Crystals that contain calcium: calculated elastic constant C44 and longitudinal speed of sound

This entry collects elastic constant C44 and longitudinal speed of sound for 12 crystals that contain calcium. The values come from MACE-MPA-0+D3(BJ) calculations carried out in MACE.

| crystal | structure | C44 (GPa) | longitudinal speed of sound (km/s) |
|---|---|---|---|
| NaCaIn3P4 | P-43m | 15.62 | 4.474 |
| Sr2Ca2As2O | I4/mmm | 29.22 | 5.048 |
| SrCa2Te3 | P-3m1 | 34.24 | 3.961 |
| Ca2TiSnO6 | Fm-3m | 36.97 | 7.438 |
| CaMg2As2 | P-3m1 | 42.56 | 5.591 |
| Ca3Ag3As2P | P-62m | 45.15 | 4.815 |
| Ca2ZrPbO6 | P4/mmm | 45.55 | 6.572 |
| Ca3SiO | Pm-3m | 48.13 | 6.957 |
| Ca3GeO | Pm-3m | 51.02 | 6.141 |
| CaZn3O4 | R-3m | 55.02 | 6.356 |
| Ca3ZnO4 | Pm-3m | 73.77 | 7.484 |
| CaHfAl2O6 | P4/mmm | 127.84 | 7.652 |

In terms of longitudinal speed of sound, CaHfAl2O6 comes top with 7.652 km/s and SrCa2Te3 bottom with 3.961 km/s. The longitudinal speed of sound and the elastic constant C44 tend to go up and down together across the table.

Ca3GeO does not follow this pattern: its elastic constant C44 is higher than that of Ca2TiSnO6 (51.02 GPa against 36.97 GPa), yet its longitudinal speed of sound is lower (6.141 km/s against 7.438 km/s). Ca3Ag3As2P and Ca2ZrPbO6 are well matched in elastic constant C44 (45.15 GPa, 45.55 GPa) yet far apart in longitudinal speed of sound (4.815 km/s, 6.572 km/s).